Calculated substitution energy and distance to the site's neighbours for silver-doped crystals that contain silicon

This entry gives substitution energy and distance to the site's neighbours for 13 silver-doped crystals that contain silicon. The values come from PET-OMat-S calculations in UPET 0.3.1.

\begin{tabular}{lrrrr}
\hline
crystal & crystal structure & defect & substitution energy (eV) & mean distance to neighbours (Å) \\
\hline
RuSi & CsCl type & Ag-doped, cell of 32 atoms & 3.735 & 2.6257 \\
CoNiSi4 & R-3m & Ag-doped, cell of 24 atoms & 3.436 & 2.5028 \\
Zn2SiSnO6 & R3 & Ag-doped, cell of 40 atoms & 3.373 & 2.1888 \\
CoNi3Si8 & Pm-3m & Ag-doped, cell of 24 atoms & 3.187 & 2.5042 \\
LaIrSi3 & I4mm & Ag-doped, cell of 25 atoms & 2.705 & 2.5319 \\
NiPtSi2 & P4mm & Ag-doped, cell of 32 atoms & 2.144 & 2.5949 \\
Ni2Si & Pnma & Ag-doped, cell of 24 atoms & 1.879 & 2.6368 \\
TiVSiGe & Pmm2 & Ag-doped, cell of 32 atoms & 1.873 & 2.8266 \\
TiReSi & P-62m & Ag-doped, cell of 27 atoms & 1.813 & 2.5165 \\
Pt2Si & I4/mmm & Ag-doped, cell of 24 atoms & 1.607 & 2.7471 \\
MgSiP2 & I-42d & Ag-doped, cell of 40 atoms & 1.542 & 2.5183 \\
Pd2Si & P-62m & Ag-doped, cell of 27 atoms & 1.482 & 2.5608 \\
NiCuSi & half-Heusler & Ag-doped, cell of 24 atoms & 0.768 & 2.4482 \\
\hline
\end{tabular}

No clear trend connects substitution energy with distance to the site's neighbours for these crystals. Substitution energy ranges from 0.768 eV for Ag-doped NiCuSi to 3.735 eV for Ag-doped RuSi.